The table below lists the band gaps of 8 crystals that contain oxygen, calculated with PBE in FLEUR. Note the two steps: the structures were relaxed with PBEsol, and the properties were calculated afterwards with a different method. Keep in mind that the mean atomic mass is given by the formula. It is not an output of the calculations.

| crystal | band gap (eV) | mean atomic mass (u) |
|---|---|---|
| BaSrGe2O6 (P4/mmm) | 0.00 | 46.6 |
| In2CdO4 (spinel) | 1.06 | 58.0 |
| Ti2N2O (Cmc2_1) | 2.15 | 27.9 |
| Zr3SiO8 (R-3m) | 2.65 | 35.8 |
| Mg3Zn2O5 (Immm) | 2.71 | 28.4 |
| YAlO3 (cubic perovskite) | 2.89 | 32.8 |
| Li2TaNbO6 (R-3) | 2.91 | 38.4 |
| Zr2HfTiO8 (I-42m) | 3.45 | 44.7 |

Of all crystals in the table, Zr2HfTiO8 has the largest band gap (3.45 eV), and BaSrGe2O6 has the smallest band gap (0.00 eV). If you sort the crystals by mean atomic mass, the band gap column shows no clear pattern.

Keep in mind that PBE usually gives band gaps that are smaller than measured.